### Crystals that contain zinc: longitudinal speed of sound and elastic constant C12

Using SIESTA 5.4.2 with LDA, we calculated the longitudinal speed of sound and elastic constant C12 of 9 crystals that contain zinc. The results are tabulated here.

```
crystal,structure,longitudinal speed of sound (km/s),C12 (GPa)
ZnGeSe,P3m1,4.32,31.5
ZnCd3Te4,P-43m,3.43,43.0
ZnHgTeSe,P3m1,3.20,45.4
Zn2TeS,P3m1,4.36,48.3
ZnSnAs2,I-42d,4.38,50.0
ZnSe,rock salt,4.96,51.5
Zn2SiSnP4,I-4,6.08,65.6
TiZn3,Cu3Au type,5.29,112.0
MgZnO2,P3m1,6.66,130.5
```

Across the set, elastic constant C12 spans 31.5 GPa (ZnGeSe) to 130.5 GPa (MgZnO2). A higher longitudinal speed of sound mostly goes with a higher elastic constant C12, though not in every case. This does not hold for ZnGeSe and ZnHgTeSe: ZnGeSe has the higher longitudinal speed of sound (4.32 km/s against 3.20 km/s), but its elastic constant C12 is lower (31.5 GPa against 45.4 GPa).